# Ionisation energy and minimum direct gap across films that contain oxygen

I ran PBE calculations in CP2K 2026.2 for 7 films that contain oxygen. The table gives their ionisation energy and minimum direct gap. The geometries come from an earlier relaxation with PBEsol. That is not the method behind the values here.

```
crystal,crystal structure,film,ionisation energy (eV),minimum direct gap (eV)
Al2In2S5O(100),C2,18.1 Å,5.779,0.92
Ga2O3(100),C2/m,11.9 Å,6.998,2.28
ZnO(001),rock salt,4.3 Å,5.194,2.31
TiO2(100),P2_1/c,9.4 Å,7.598,2.35
ZrHfO4(100),Pmmn,8.9 Å,5.249,3.22
NaLiAl2O4(010),C2/m,5.7 Å,5.610,3.58
Al2O3(11-20),R-3,7.2 Å,7.200,3.59
```

For minimum direct gap, Al2O3(11-20) is at the top with 3.59 eV. Al2In2S5O(100) is at the bottom with 0.92 eV. Minimum direct gap and ionisation energy don't seem to be related here in any clear way. The minimum direct gap hardly differs between Ga2O3(100) and ZnO(001) (2.28 eV and 2.31 eV). The ionisation energy does: 6.998 eV for Ga2O3(100), 5.194 eV for ZnO(001).